## Computed gap between filled and empty levels and change in volume per atom of manganese-doped crystals

The table below lists 18 manganese-doped crystals with their gap between filled and empty levels and change in volume per atom. All of these values come from PBEsol calculations run in VASP.

```
crystal	crystal structure	defect	gap between filled and empty levels (eV)	change in volume (%)
CuRhO2	R-3m	Mn-doped, cell of 28 atoms	0.000	-0.8
ZnCo2S4	spinel	Mn-doped, cell of 28 atoms	0.000	0.8
MgZn4CdO6	Pmm2	Mn-doped, cell of 24 atoms	0.000	0.6
MgZn2O3	P3m1	Mn-doped, cell of 36 atoms	0.000	0.6
Si6Ge5Sn	P3m1	Mn-doped, cell of 36 atoms	0.000	-0.7
Li4HgP2	R-3m	Mn-doped, cell of 28 atoms	0.000	-2.2
MgZn2CdO4	Amm2	Mn-doped, cell of 32 atoms	0.000	0.3
BiFeO3	R3c	Mn-doped, cell of 30 atoms	0.042	-0.4
Al3Ga3In2N8	Pm	Mn-doped, cell of 32 atoms	0.069	0.5
CuCrO2	C2/m	Mn-doped, cell of 32 atoms	0.137	0.6
Li3N	P6/mmm	Mn-doped, +1% biaxial strain in the (0001) plane, cell of 32 atoms	0.285	-0.1
ZnGa2O4	spinel	Mn-doped, cell of 28 atoms	0.560	0.8
ZnCd2Te3	I-4m2	Mn-doped, cell of 30 atoms	0.707	0.4
Sc2Si2O7	C2/m	Mn-doped, cell of 33 atoms	0.740	-1.1
Mg2VBr6	P-31m	Mn-doped, cell of 27 atoms	0.777	-0.2
Na3AuS2	R-3c	Mn-doped, cell of 24 atoms	0.794	0.7
Al2CoO4	spinel	Mn-doped, cell of 28 atoms	0.815	0.9
LiH	R-3m	Mn-doped, −2.4% biaxial strain in the (111) plane, cell of 54 atoms	0.838	-0.6
```

Sorting by gap between filled and empty levels tells you little about the change in volume per atom. The two don't follow each other in any obvious way in this set. The change in volume per atom is largest for Mn-doped Al2CoO4 (0.9 %) and smallest for Mn-doped Li4HgP2 (-2.2 %). Group the crystals into those that contain lithium, 3 of them, and the others. The mean change in volume per atom is -1.0 % for the first group and 0.2 % for the second.